# Status of the maximum gap near the Fermi level and maximum atomic spin moment calculations for point defects in crystals that contain germanium

The table below lists the maximum gap near the Fermi level and maximum atomic spin moment I have calculated so far for 8 point defects in crystals that contain germanium, using r2SCAN in the unnamed plane-wave code. The crystal structures used here had already been relaxed with PBEsol before I ran these calculations.

```
crystal     crystal structure                                      defect  max. gap near the Fermi level (eV)  max. spin moment of an atom (μB)
Si2GeO6                    C2                  Bi-doped, cell of 36 atoms                                3.42                               0.2
SrTiGeO5               P2_1/c                Sr vacancy, cell of 31 atoms                                2.40                               0.6
ZnGeO3                    R-3                Ge vacancy, cell of 39 atoms                                2.39                               0.5
TiSi2Ge3N8                 Pm                   S-doped, cell of 42 atoms                                1.97                               0.3
GeTe2O6                P2_1/c                  Cl-doped, cell of 36 atoms                                1.88                               0.1
SiGe5N8                    Cc  Ge vacancy (site 3 of 5), cell of 27 atoms                                1.75                               0.7
Sr2TiGeO6               Fm-3m                   P-doped, cell of 40 atoms                                1.55                               0.3
SiGeSnN4                   Pm                  Bi-doped, cell of 28 atoms                                0.43                               0.2
```

As far as these results go, there is no clear link between maximum gap near the Fermi level and maximum atomic spin moment. Averaged over the 5 crystals that contain oxygen, the maximum gap near the Fermi level is 2.33 eV. For the rest it is 1.38 eV.